The following minimum optical phonon frequency, volume per atom and maximum zone-centre phonon frequency without LO shift of 10 crystals of three elements were calculated with LAMMPS at the Stillinger-Weber level.

| crystal | structure | min. optical phonon at Γ (cm⁻¹) | volume per atom (Å³) | max. phonon at Γ, no LO shift (cm⁻¹) |
|---|---|---|---|---|
| Hg4Te3Se | R3m | 26.5 | 32.2 | 202.3 |
| CdHg2Se3 | Cm | 52.8 | 28.0 | 241.4 |
| Zn2HgTe3 | I2_12_12_1 | -36.7 | 28.5 | 244.3 |
| Zn3HgTe4 | Cm | 48.5 | 29.6 | 272.4 |
| Zn5HgTe6 | Cm | 53.3 | 29.2 | 275.1 |
| ZnHg2Se3 | I-4m2 | 52.8 | 26.2 | 304.6 |
| ZnCdSe2 | Pmc2_1 | 69.3 | 25.1 | 317.8 |
| Cd3SeS2 | I-4m2 | 95.5 | 25.8 | 375.6 |
| ZnHg3S4 | Cm | 54.6 | 23.7 | 417.4 |
| Zn3SeS2 | I-4m2 | 102.8 | 20.9 | 455.8 |

As a rule, though not strictly, the volume per atom falls as the maximum zone-centre phonon frequency without LO shift rises in this table. Zn3HgTe4 and CdHg2Se3 go against this tendency: Zn3HgTe4 has the higher maximum zone-centre phonon frequency without LO shift (272.4 cm⁻¹ against 241.4 cm⁻¹), yet its volume per atom is larger (29.6 Å³ against 28.0 Å³).

In the phonon frequencies listed here, a negative value stands for an imaginary frequency. Such a mode shows that the structure is unstable as given.